For 11 films with (0001) faces that contain cobalt, we calculated the density of states near the Fermi level and net spin moment per atom using PBEsol as implemented in FLEUR MaX-R8.1, and the results are collected here. Structural relaxation was done separately, with PBE.

<table>
<tr><th>crystal</th><th>crystal structure</th><th>film</th><th>DOS within 0.2 eV of the Fermi level (states/eV per atom)</th><th>net moment per atom (μB)</th></tr>
<tr><td>Fe4Co(0001)</td><td>R-3m</td><td>12.3 Å</td><td>0.91</td><td>2.438</td></tr>
<tr><td>FeCo2(0001)</td><td>–</td><td>12 Å, Co at the surface</td><td>1.27</td><td>1.985</td></tr>
<tr><td>Co(0001)</td><td>hcp</td><td>18.1 Å</td><td>0.89</td><td>1.649</td></tr>
<tr><td>FeCoPd(0001)</td><td>–</td><td>12 Å, Pd at the surface</td><td>0.84</td><td>1.554</td></tr>
<tr><td>FeCoPt(0001)</td><td>–</td><td>12 Å, Pt at the surface</td><td>0.76</td><td>1.537</td></tr>
<tr><td>Co3Ir(0001)</td><td>P6_3/mmc</td><td>8.2 Å</td><td>1.35</td><td>1.424</td></tr>
<tr><td>Co5Ag2(0001)</td><td>–</td><td>14 Å, Ag at the surface</td><td>0.77</td><td>1.135</td></tr>
<tr><td>Co3Ir2(0001)</td><td>–</td><td>10 Å, Ir at the surface</td><td>1.10</td><td>1.118</td></tr>
<tr><td>Co3Cu2(0001)</td><td>–</td><td>10 Å, Cu at the surface</td><td>0.85</td><td>0.987</td></tr>
<tr><td>Al2Co3(0001)</td><td>–</td><td>10 Å, Al at the surface</td><td>0.88</td><td>0.851</td></tr>
<tr><td>Co3Mo(0001)</td><td>P6_3/mmc</td><td>8.2 Å</td><td>1.16</td><td>0.401</td></tr>
</table>

The density of states near the Fermi level does not follow the net spin moment per atom in any obvious way here. With almost equal net spin moments per atom of 1.135 μB and 1.118 μB, Co5Ag2(0001) and Co3Ir2(0001) still differ clearly in density of states near the Fermi level: 0.77 states/eV per atom against 1.10 states/eV per atom.